## Computed elastic constant C11, shear modulus and mean nearest-neighbour distance for crystals that contain lanthanum

We used VASP 6.6.1 with PBEsol to calculate the elastic constant C11, shear modulus and mean nearest-neighbour distance of 11 crystals that contain lanthanum. The table shows the values.

\begin{tabular}{lrrr}
\hline
crystal & C11 (GPa) & shear modulus (GPa) & mean nearest-neighbour distance (Å) \\
\hline
LaAl3C3 (P6\_3/mmc) & 293 & 119 & 2.1317 \\
LaY2AlO6 (R3) & 291 & 68 & 2.0598 \\
Ba2LaTaO6 (Fm-3m) & 272 & 49 & 2.2414 \\
LaSc2BiO6 (R3) & 260 & 64 & 2.1244 \\
LaCo2Si2 (I4/mmm) & 240 & 79 & 2.4364 \\
LaCuO2 (P6\_3/mmc) & 164 & 27 & 1.9520 \\
LaLuO3 (P-6m2) & 144 & 39 & 2.2888 \\
LiLaSi (P6\_3/mmc) & 123 & 43 & 2.8076 \\
LaCu (CsCl type) & 77 & 18 & 3.1088 \\
CsLaS2 (R-3m) & 74 & 22 & 3.0413 \\
La2Br3Cl3 (P-6) & 48 & 18 & 2.9797 \\
\hline
\end{tabular}

In general, a higher shear modulus goes with a higher elastic constant C11, with some exceptions. An exception is LaCo2Si2. Its shear modulus is higher than that of Ba2LaTaO6 (79 GPa against 49 GPa), but its elastic constant C11 is lower: 240 GPa against 272 GPa. The elastic constant C11 is highest for LaAl3C3 and lowest for La2Br3Cl3.